## Calculated density and mean nearest-neighbour distance for crystals of space group Cm

We used VASP with PBE to calculate the density and mean nearest-neighbour distance of 15 crystals of space group Cm, and the table summarizes what came out.

```
crystal        density (g/cm³)  mean nearest-neighbour distance (Å)
Al4B4P7N                 2.654                                2.006
CrWP4                    7.142                                2.256
Pd6BiSb3Se4              8.349                                2.576
Mg2TeS                   3.066                                2.563
ScAl2Ga2N5               5.314                                2.059
GaAlP2                   3.157                                2.380
In5As4N                  5.605                                2.487
Al5GaIn2As6N2            4.461                                2.225
Al5InAs2P4               3.210                                2.421
TiTaWN3                 12.213                                2.168
Zn3Cd5Se8                5.278                                2.560
Sr2Ge2As3Cl3             3.857                                2.706
Al3GaIn2Sb6              4.784                                2.722
YGa4InN6                 5.889                                2.011
Ga6SbAs3PN               5.129                                2.327
```

Across this set, knowing the density of a crystal says little about its mean nearest-neighbour distance.